## Computed electron affinity, band gap and ionisation energy for films that contain tellurium

Here are the calculated electron affinity, band gap and ionisation energy of 10 films that contain tellurium. Method: PBEsol, run in GPAW.

| crystal | crystal structure | film | electron affinity (eV) | band gap (eV) | ionisation energy (eV) |
|---|---|---|---|---|---|
| AlInTe3(0001) | R-3 | 19.5 Å | 5.089 | 0.15 | 5.242 |
| Ru2Te3Se(010) | – | 13 Å, Se at the surface | 4.665 | 0.23 | 4.892 |
| HgTe(110) | – | 12 Å, Te at the surface | 4.419 | 0.42 | 4.843 |
| Ga2GeTe(110) | I-42d | 16.8 Å | 4.063 | 0.51 | 4.577 |
| Pb2TeS(010) | C2/m | 17.6 Å | 3.740 | 0.78 | 4.518 |
| CaMgTe2(110) | – | 9 Å, Mg at the surface | 4.178 | 0.93 | 5.106 |
| NaBiTe2(11-20) | R3m | 5.2 Å | 4.258 | 1.02 | 5.281 |
| BaAl2Te4(100) | I422 | 16.9 Å | 3.727 | 1.67 | 5.396 |
| TeO2(101) | P4_12_12 | 12.2 Å | 3.587 | 2.55 | 6.136 |
| MgCdTe2(11-20) | P3m1 | 4.6 Å | 3.201 | 2.61 | 5.814 |

In most cases, the crystal with the larger band gap also has the higher ionisation energy. Pb2TeS(010) is an exception. Its band gap is larger than that of AlInTe3(0001) (0.78 eV against 0.15 eV), but its ionisation energy is lower (4.518 eV against 5.242 eV). Ga2GeTe(110) and Ru2Te3Se(010) are also an exception. Ga2GeTe(110) has the larger band gap (0.51 eV against 0.23 eV), but its ionisation energy is lower: 4.577 eV against 4.892 eV. In ionisation energy, Pb2TeS(010) sits at the bottom with 4.518 eV. TeO2(101) sits at the top with 6.136 eV.